Each row is one of 12 films with (010) faces that contain silicon. The columns give work function and mean nearest-neighbour distance. Every value was calculated with PBEsol, using VASP 6.6.1.

```
crystal,crystal structure,film,work function (eV),mean nearest-neighbour distance (Å)
Si3GeC2(010),Cc,5.1 Å,5.104,1.94
NiPdSi2(010),Pmn2_1,16.1 Å,4.820,2.33
PdPtSi(010),Amm2,3.7 Å,4.911,2.34
PdPtSi2(010),Pmc2_1,12.0 Å,4.817,2.40
TiSi2(010),Fddd,4.1 Å,4.452,2.46
TaNbW2Si8(010),Cmm2,4.0 Å,4.450,2.49
ZrRuSi2(010),Pmc2_1,21.2 Å,3.048,2.49
WMoSi4(010),–,"8 Å, Si at the surface",4.461,2.52
TiWSi4(010),Amm2,8.4 Å,4.667,2.52
HfTaSi(010),Pnma,3.6 Å,3.742,2.58
SiGeSn2(010),Fmm2,5.3 Å,4.169,2.61
CeSi(010),Pnma,5.8 Å,3.251,2.70
```

No crystal here exceeds Si3GeC2(010) in work function, at 5.104 eV. None falls below ZrRuSi2(010), at 3.048 eV. The mean nearest-neighbour distance and the work function tend to move in opposite directions. Crystals with a larger mean nearest-neighbour distance mostly have a smaller work function. Not every pair fits. For SiGeSn2(010), the mean nearest-neighbour distance is 2.61 Å, larger than the 2.49 Å of ZrRuSi2(010). Its work function of 4.169 eV is larger than the 3.048 eV of ZrRuSi2(010). TiSi2(010) and ZrRuSi2(010) match closely in mean nearest-neighbour distance (2.46 Å, 2.49 Å). They part clearly in work function (4.452 eV, 3.048 eV). Split the table by whether the crystals contain palladium. The 3 that do average 4.849 eV in work function. The rest average 4.149 eV.